Calculated maximum shift of a host atom and density of states near the Fermi level of molybdenum vacancies

For 11 molybdenum vacancies, the maximum shift of a host atom and density of states near the Fermi level were calculated with PBEsol using the unnamed plane-wave code. The results are given in the table below.

\begin{tabular}{lrrrr}
\hline
crystal & crystal structure & defect & max. shift of a host atom (Å) & DOS within 0.4 eV of the Fermi level (states/eV per atom) \\
\hline
TiMo2SiC4 & P3m1 & Mo vacancy (site 3 of 4), cell of 47 atoms & 0.3 & 0.35 \\
TiCo3Rh3Mo & P4mm & Mo vacancy, cell of 31 atoms & 0.1 & 1.10 \\
MoB2 & P6\_3/mmc & Mo vacancy, cell of 47 atoms & 0.1 & 0.28 \\
Mo & bcc & Mo vacancy, cell of 53 atoms & 0.0 & 0.65 \\
V3Mo5 & Im-3m & Mo vacancy (next to 8 Mo), cell of 31 atoms & 0.1 & 0.77 \\
TaMo & Cmmm & Mo vacancy, cell of 31 atoms & 0.1 & 0.79 \\
WMo & Cmme & Mo vacancy, −1.6\% biaxial strain in the (001) plane, cell of 35 atoms & 0.0 & 0.55 \\
Nb4WMo5 & P4/mmm & Mo vacancy (site 1 of 3), cell of 39 atoms & 0.0 & 0.67 \\
TaMoN2 & P-3m1 & Mo vacancy (site 1 of 2), cell of 31 atoms & 0.1 & 0.33 \\
V5Mo & P-3m1 & Mo vacancy, cell of 35 atoms & 0.1 & 1.43 \\
TiMo & Cmmm & Mo vacancy, cell of 31 atoms & 0.1 & 1.18 \\
\hline
\end{tabular}

The density of states near the Fermi level ranged from 0.28 states/eV per atom for the Mo vacancy in MoB2 to 1.43 states/eV per atom for the Mo vacancy in V5Mo. The data gave no indication that the maximum shift of a host atom and the density of states near the Fermi level were related.